The surface energy, band gap and mean nearest-neighbour distance of films that contain oxygen

For this report, the surface energy, band gap and mean nearest-neighbour distance of 10 films that contain oxygen were calculated with PBEsol using GPAW, and the results are collected in the following table.

| crystal | crystal structure | film | surface energy (J/m²) | band gap (eV) | mean nearest-neighbour distance (Å) |
|---|---|---|---|---|---|
| TaPO5(100) | P4/nmm | 16.2 Å | 1.3 | 2.6 | 1.63 |
| TaAlO4(001) | P2/c | 4.9 Å | 1.5 | 2.7 | 1.84 |
| GeSnO4(010) | P2_1/c | 7.4 Å | 1.6 | 1.1 | 1.88 |
| Ta2ZnO6(100) | P4_2/mnm | 9.5 Å | 1.0 | 3.2 | 1.91 |
| TiO2(001) | I4_1/amd | 9.6 Å | 1.2 | 1.5 | 1.93 |
| NbWO4(100) | P-42_1m | 9.9 Å | 1.3 | 0.0 | 1.94 |
| HfTiO4(100) | P2_1 | 9.7 Å | 1.4 | 2.4 | 1.95 |
| NiO(001) | rock salt | 6.1 Å | 0.7 | 0.0 | 2.01 |
| SnO2(100) | I4/m | 10.7 Å | 0.9 | 0.8 | 2.04 |
| RbTlO(100) | P4/nmm | 12.7 Å | 0.1 | 0.5 | 2.29 |

The surface energy ranges from 0.1 J/m² for RbTlO(100), which has the lowest surface energy, up to 1.6 J/m² for GeSnO4(010), which has the highest surface energy. The surface energy and the mean nearest-neighbour distance appear to be inversely linked, since a higher surface energy generally comes with a smaller mean nearest-neighbour distance in this set.

An example that breaks the trend is HfTiO4(100), whose surface energy of 1.4 J/m² is higher than the 1.0 J/m² of Ta2ZnO6(100), but whose mean nearest-neighbour distance of 1.95 Å is larger than the 1.91 Å of Ta2ZnO6(100). The crystals GeSnO4(010) and TaPO5(100) break the pattern as well, since GeSnO4(010) combines the higher surface energy of the two (1.6 J/m² vs. 1.3 J/m²) with a larger mean nearest-neighbour distance (1.88 Å vs. 1.63 Å).